# Table of longitudinal speed of sound and volume per atom for crystals that contain oxygen

For 9 crystals that contain oxygen, the table gives the longitudinal speed of sound and volume per atom, all calculated in SevenNet at the SevenNet-l3i5 level.

```
crystal,structure,longitudinal speed of sound (km/s),volume per atom (Å³)
Ba4SO3,Cmce,3.86,24.76
LaScTaNbO8,Cm,4.87,14.01
SrCaHf2O6,Imm2,6.20,13.50
Sc2HfSiO7,Cm,6.26,13.34
BaSrLa2Cu2B2O10,P4,5.12,13.09
ScGaCuO4,R3m,6.72,11.61
Al4CN2O,I-42m,9.67,11.07
TiWO4,Pc,5.58,10.84
HfNbO4,R-3m,6.34,10.77
```

On the whole, a larger volume per atom goes along with a lower longitudinal speed of sound in this table. SrCaHf2O6 and BaSrLa2Cu2B2O10 go against the trend. With 13.50 Å³ against 13.09 Å³, SrCaHf2O6 has the larger volume per atom, yet its longitudinal speed of sound of 6.20 km/s is higher than the 5.12 km/s of BaSrLa2Cu2B2O10. Sc2HfSiO7 breaks the pattern too when set against TiWO4. Its volume per atom is larger (13.34 Å³ compared with 10.84 Å³), but the longitudinal speed of sound of Sc2HfSiO7 (6.26 km/s) is higher than that of TiWO4 (5.58 km/s).